## Comparing band gaps in crystals of space group I-4m2

We calculated the band gaps of 9 crystals of space group I-4m2 with MS2, using GPAW 26.7.0. The results are shown in the table below. These calculations did not relax the structures themselves. The structures had already been relaxed with r2SCAN. The column with the mean atomic mass is different from the others, because it depends only on the formula and not on any calculation.

| crystal | mean atomic mass (u) | band gap (eV) |
|---|---|---|
| MgZn2O3 | 33.8 | 1.480 |
| CaZn2O3 | 36.5 | 1.473 |
| AlGa2AsP2 | 50.5 | 1.730 |
| Ga3As2N | 62.2 | 0.000 |
| Zn3TeS2 | 64.6 | 1.427 |
| SiGe5 | 65.2 | 0.766 |
| CsLiAu2Cl6 | 74.6 | 0.524 |
| Cd3TeS2 | 88.2 | 0.822 |
| GeBi2Te2Se2 | 129.1 | 0.000 |

On average, the band gap is 1.460 eV for the 3 crystals that contain zinc and 0.640 eV for all the others. Comparing any two crystals in the table, the one with the higher mean atomic mass will usually have the smaller band gap. This is a general pattern rather than a rule without exceptions. Cd3TeS2 does not follow this pattern. Its mean atomic mass of 88.2 u is higher than the 62.2 u of Ga3As2N, yet its band gap, 0.822 eV, is larger than that of Ga3As2N (0.000 eV).